## The mean nearest-neighbour distance and lattice parameter b of crystals of space group Pm that contain tellurium

For 9 crystals of space group Pm that contain tellurium, the mean nearest-neighbour distance and lattice parameter b were calculated with r2SCAN+D3(BJ) using VASP, and the results are given in the following table. The mean atomic mass given in the table was not a result of the calculations but followed from the chemical formula.

| crystal | mean atomic mass (u) | mean nearest-neighbour distance (Å) | b (Å) |
|---|---|---|---|
| WMo3Te8 | 124.37 | 2.735 | 3.499 |
| W4Te5S3 | 122.46 | 2.576 | 3.357 |
| WTeS | 114.50 | 2.536 | 3.332 |
| Hf2Sn2Te3Se2S3 | 102.61 | 2.641 | 3.742 |
| Sn2TeSe2S | 92.50 | 2.686 | 3.874 |
| TiTeSe2 | 83.35 | 2.564 | 3.579 |
| Mo4TeSe3S4 | 73.05 | 2.459 | 3.261 |
| Ti2TeSe2S | 68.89 | 2.543 | 3.498 |
| VMo3Te2S6 | 65.53 | 2.436 | 3.221 |

A larger mean nearest-neighbour distance was usually found in the crystals whose lattice parameter b was larger. One exception was Hf2Sn2Te3Se2S3, whose lattice parameter b of 3.742 Å was larger than the 3.499 Å of WMo3Te8, while its mean nearest-neighbour distance, 2.641 Å, was smaller than that of WMo3Te8, 2.735 Å.